## Crystals that contain cobalt: calculated elastic constant C11, mean nearest-neighbour distance and shear modulus

For 9 crystals that contain cobalt, the table gives the elastic constant C11, mean nearest-neighbour distance and shear modulus as we calculate them with PBEsol, using the unnamed plane-wave code.

| crystal | structure | C11 (GPa) | mean nearest-neighbour distance (Å) | shear modulus (GPa) |
|---|---|---|---|---|
| ScTaMnCo | P4mm | 327 | 2.6053 | 76.2 |
| MnCo5Pd2 | I4/mmm | 370 | 2.5498 | 99.8 |
| NbCo3 | Cu3Au type | 402 | 2.5365 | 144.6 |
| CoGe | CsCl type | 213 | 2.4966 | 34.1 |
| Fe4Co3Pd | Im-3m | 222 | 2.4747 | 49.8 |
| CoMoSi4 | P4/mmm | 340 | 2.3868 | 132.4 |
| CoNi2W2Si4 | P3m1 | 275 | 2.3314 | 75.9 |
| TiCo2Si2 | I4/mmm | 298 | 2.3161 | 97.9 |
| Co3NiSi8 | Pm-3m | 253 | 2.3008 | 78.8 |

- Sorting the rows by shear modulus shows that the elastic constant C11 mostly grows along with it, so a higher shear modulus tends to mean a higher elastic constant C11.
- CoMoSi4 and MnCo5Pd2 go against this tendency: CoMoSi4 has the higher shear modulus (132.4 GPa against 99.8 GPa), yet its elastic constant C11 is lower, 340 GPa against 370 GPa.
- Of all entries, NbCo3 shows the highest elastic constant C11 (402 GPa) and CoGe the lowest elastic constant C11 (213 GPa).